## Maximum gap near the Fermi level and maximum atomic spin moment for a set of point defects in crystals that contain lanthanum: calculated values

Calculations with r2SCAN in the unnamed plane-wave code were carried out for 7 point defects in crystals that contain lanthanum. The table gives the resulting maximum gap near the Fermi level and maximum atomic spin moment. The crystal structures used in these calculations had previously been relaxed with PBEsol.

| crystal | crystal structure | defect | max. gap near the Fermi level (eV) | max. spin moment of an atom (μB) |
|---|---|---|---|---|
| LaFeBi2O6 | R3 | Bi vacancy (3-fold site), cell of 29 atoms | 0.79 | 3.89 |
| Sr2LaRuO6 | R-3 | Sr vacancy, cell of 29 atoms | 0.59 | 1.46 |
| La2O3 | C2/m | N-doped, −4.5% biaxial strain in the (11-20) plane, cell of 25 atoms | 1.81 | 0.75 |
| CsLaS2 | R-3m | La vacancy, +2% biaxial strain in the (0001) plane, cell of 27 atoms | 2.87 | 0.33 |
| LaAlO3 | R-3c | Al vacancy, cell of 39 atoms | 4.45 | 0.22 |
| La2TiBiO6 | R3 | Sn-doped, cell of 40 atoms | 1.47 | 0.11 |
| La5YO9 | Cm | Li interstitial, cell of 31 atoms | 3.46 | 0.04 |

In general, the maximum gap near the Fermi level is smaller where the maximum atomic spin moment is larger, with some exceptions. The tendency does not hold for the La vacancy in CsLaS2 and Sn-doped La2TiBiO6: with 0.33 μB the maximum atomic spin moment of the La vacancy in CsLaS2 is larger than the 0.11 μB of Sn-doped La2TiBiO6, while the maximum gap near the Fermi level of the La vacancy in CsLaS2, 2.87 eV, is larger than that of Sn-doped La2TiBiO6, 1.47 eV.